## Computed defect formation energy, maximum shift of a host atom, outward shift of the neighbours and density of states near the Fermi level of point defects in crystals that contain zirconium

For 11 point defects in crystals that contain zirconium the defect formation energy, maximum shift of a host atom, outward shift of the neighbours and density of states near the Fermi level were computed with r2SCAN, using the unnamed plane-wave code, and the results are listed below.

| crystal | crystal structure | defect | defect formation energy (eV) | max. shift of a host atom (Å) | mean outward shift of neighbours (Å) | DOS within 0.4 eV of the Fermi level (states/eV per atom) |
|---|---|---|---|---|---|---|
| Zr4Hf | P-6m2 | Zr-on-Hf antisite, cell of 40 atoms | 0.0 | 0.0 | 0.0 | 0.99 |
| Zr3AlIn2 | P4/mmm | Al-on-Zr antisite (next to 8 In and 4 Zr), cell of 24 atoms | 0.7 | 0.0 | 0.0 | 0.56 |
| ZrVP | Pnma | V vacancy, cell of 23 atoms | 2.0 | 0.1 | 0.0 | 0.48 |
| ZrHfTi4N6 | C2/m | N vacancy (next to 6 Ti), cell of 23 atoms | 3.1 | 0.1 | 0.1 | 0.39 |
| Zr2WSi2 | P4/mbm | W vacancy, cell of 29 atoms | 2.0 | 0.1 | 0.0 | 0.38 |
| ZrN | I4/mmm | Zr vacancy, +1.6% biaxial strain in the (001) plane, cell of 31 atoms | 3.0 | 0.1 | 0.1 | 0.32 |
| Zr2Hf2NbN5 | R3m | N vacancy (next to 3 Nb and 3 Zr), cell of 39 atoms | 2.5 | 0.1 | 0.0 | 0.33 |
| Zr2Al3Au | R-3m | Au vacancy, cell of 47 atoms | 3.0 | 0.1 | -0.1 | 0.72 |
| Zr2HfTi2N5 | C2/m | Ti vacancy, cell of 29 atoms | 2.2 | 0.2 | 0.1 | 0.25 |
| ZrHfTiN3 | Imm2 | Hf vacancy, cell of 29 atoms | 2.2 | 0.2 | 0.1 | 0.26 |
| ZrHfTi2Si8 | Cm | Ti-on-Si antisite (site 2 of 6), cell of 24 atoms | -0.3 | 0.2 | 0.0 | 0.28 |

The Zr-on-Hf antisite in Zr4Hf has the highest density of states near the Fermi level, at 0.99 states/eV per atom, while the Ti vacancy in Zr2HfTi2N5 has the lowest, at 0.25 states/eV per atom. In most cases, a crystal whose density of states near the Fermi level is higher has a maximum shift of a host atom that is smaller. The Au vacancy in Zr2Al3Au and the Al-on-Zr antisite in Zr3AlIn2 are a case where the trend breaks. Although the Au vacancy in Zr2Al3Au has the higher density of states near the Fermi level, at 0.72 states/eV per atom versus 0.56 states/eV per atom, its maximum shift of a host atom is larger, at 0.1 Å versus 0.0 Å. Splitting the table helps here: the 5 crystals that contain nitrogen average 0.31 states/eV per atom in density of states near the Fermi level, the others 0.57 states/eV per atom.